# Calculated maximum zone-centre phonon frequency without LO shift and mean nearest-neighbour distance of crystals that contain palladium

This table holds calculated maximum zone-centre phonon frequency without LO shift and mean nearest-neighbour distance for 7 crystals that contain palladium. The method was optB88-vdW, and the program was CP2K 2026.2.

| crystal | structure | max. phonon at Γ, no LO shift (cm⁻¹) | mean nearest-neighbour distance (Å) |
|---|---|---|---|
| PdPtSi2 | P2_1/m | 379 | 2.45 |
| Al3Pd2 | P-3m1 | 318 | 2.55 |
| Zn2NiPd | Pmmm | 231 | 2.58 |
| TiPdGe | half-Heusler | 235 | 2.59 |
| Cs2PdBr3Cl | Amm2 | 282 | 2.75 |
| PdSb2 | Pa-3 | 175 | 2.76 |
| PdTe | NiAs type | 157 | 2.86 |

In most cases, where the maximum zone-centre phonon frequency without LO shift is higher, the mean nearest-neighbour distance is smaller. Cs2PdBr3Cl goes against this. Its maximum zone-centre phonon frequency without LO shift is higher than that of Zn2NiPd (282 cm⁻¹ against 231 cm⁻¹). Yet its mean nearest-neighbour distance is larger (2.75 Å against 2.58 Å).